### Crystals of space group Pm-3m, calculated maximum zone-centre phonon frequency without LO shift, mean nearest-neighbour distance, entropy at 298 K and shear modulus

For 13 crystals of space group Pm-3m, the maximum zone-centre phonon frequency without LO shift, mean nearest-neighbour distance, entropy at 298 K and shear modulus were computed at the PBEsol level in Quantum ESPRESSO and are listed here.

```
crystal	max. phonon at Γ, no LO shift (cm⁻¹)	mean nearest-neighbour distance (Å)	entropy at 298 K (J/(K·mol of atoms))	shear modulus (GPa)
Na4Br3Cl	165	2.931	41.9	12.71
Ba3PbO	170	2.940	49.3	26.88
Pb4TeSe3	106	3.096	53.0	28.60
Sr3SbN	237	2.778	39.2	41.20
MgNi3C	601	2.043	26.5	64.28
Sc3PbB	485	2.504	29.1	70.80
Sc3SnB	488	2.490	27.4	73.41
Sc3InC	451	2.437	26.2	88.19
Sc3InN	488	2.391	25.5	89.52
Ti3AlB	722	2.290	23.0	105.17
LaB6	1287	1.847	12.0	133.78
ZrHf3N4	530	2.255	21.3	167.64
Ti4C3N	605	2.134	12.6	208.05
```

The highest entropy at 298 K in the table was found for Pb4TeSe3, at 53.0 J/(K·mol of atoms). The lowest entropy at 298 K was that of LaB6, at 12.0 J/(K·mol of atoms). On the whole, the shear modulus tended to be lower where the entropy at 298 K was higher. Pb4TeSe3 and Na4Br3Cl went against the tendency. The entropy at 298 K was higher for Pb4TeSe3 (53.0 J/(K·mol of atoms)) than for Na4Br3Cl (41.9 J/(K·mol of atoms)), while the shear modulus of Pb4TeSe3 (28.60 GPa) was higher than that of Na4Br3Cl (12.71 GPa).